**Calculated elastic constant C11 and transverse speed of sound of crystals of space group P3m1**

Calculated values of elastic constant C11 and transverse speed of sound are tabulated for 15 crystals of space group P3m1. The method is PBEsol and the program VASP 6.6.1. These results say nothing about whether every crystal listed can actually be made. Some of them exist only on paper.

```
crystal     C11 (GPa)  transverse speed of sound (km/s)
CdHg3TeS3       73.24                               1.4
MgHgTeSe        59.01                               1.4
ZnHg2S3         89.42                               1.7
Mg2CdTe2Se      63.17                               1.8
MgCd3Se2S2      78.13                               1.8
ZnCdSe2         80.99                               1.9
In2NiCu2Au     216.28                               1.9
AlGaIn2Sb4      80.05                               2.1
MgZnSe2         82.49                               2.1
Zn3TeS2        112.12                               2.5
Ga6Sb3As2P     113.46                               2.6
Ga5InAs6       119.36                               2.7
Si5Pb          119.82                               2.9
TaNbC          465.04                               3.3
ZrNb3Al2C2     316.42                               4.3
```

The 3 crystals that contain mercury have a mean transverse speed of sound of 1.5 km/s. The others average 2.5 km/s. Crystals with a higher elastic constant C11 mostly have a higher transverse speed of sound as well. The tendency does not hold for In2NiCu2Au and Zn3TeS2. Although In2NiCu2Au has the higher elastic constant C11 of the two (216.28 GPa, 112.12 GPa), its transverse speed of sound of 1.9 km/s is lower than the 2.5 km/s of Zn3TeS2.